We calculate distance to the site's neighbours and density of states near the Fermi level for 9 point defects in crystals that contain silver with PBE, running VASP 6.6.1, and list the results below.

```
crystal,crystal structure,defect,mean distance to neighbours (Å),DOS within 0.4 eV of the Fermi level (states/eV per atom)
Ag3Sn,Pmmn,25% In,3.0074,0.271
MgAlAg2,Heusler,"Au-doped, cell of 32 atoms",2.7951,0.241
AgSnSe2,R-3m,14.3% Ti,2.6341,0.308
KAgMo2C2,P-6m2,"Pt-doped, cell of 24 atoms",3.0149,0.664
Li2AgP,P6_3/mmc,25% Cd,2.9418,0.211
AgAu,R-3m,6.25% Cd,2.9494,0.282
In6Ni5Ag,Pmmm,16.7% Cd,2.7342,0.578
Ag,fcc,6.25% Au,2.9342,0.267
Mg2AgPd,Cmmm,"Hg-doped, +1.2% biaxial strain in the (110) plane, cell of 32 atoms",3.1004,0.347
```

For this set, knowing the density of states near the Fermi level tells us little about the distance to the site's neighbours.